This section collects elastic constant C12, Poisson's ratio and elastic constant C44 for 9 crystals that contain thallium. The values are results of MACE-MPA-0 calculations carried out with MACE 0.3.16.

```
crystal	structure	C12 (GPa)	Poisson's ratio	C44 (GPa)
Sc3TlN	Pm-3m	64.04	0.19	97.8
ScZnTl	P6_3/mmc	56.51	0.26	41.6
LuTl3	Cu3Au type	44.07	0.35	22.7
LaTlS2	R-3m	24.35	0.28	18.0
LaTlSe2	R-3m	20.24	0.27	18.0
LuTlSeS	R3m	19.85	0.23	24.6
LaTlTe2	R-3m	17.24	0.28	15.8
DyTlTeSe	R3m	14.82	0.25	20.3
Cs4TlCl5	I4	8.44	0.30	3.8
```

Of all entries, Sc3TlN shows the lowest Poisson's ratio, 0.19, and LuTl3 the highest, 0.35. There is a general tendency for the elastic constant C44 to be lower in crystals whose Poisson's ratio is higher.

Against this trend, LuTl3 has a higher Poisson's ratio than LaTlS2 (0.35 versus 0.28), and still the elastic constant C44 of LuTl3 is higher: 22.7 GPa against 18.0 GPa. The series LaTlS2 0.28, LaTlSe2 0.27, LaTlTe2 0.28 replaces one element by the next one down the same group, and the Poisson's ratio does not change in a single direction.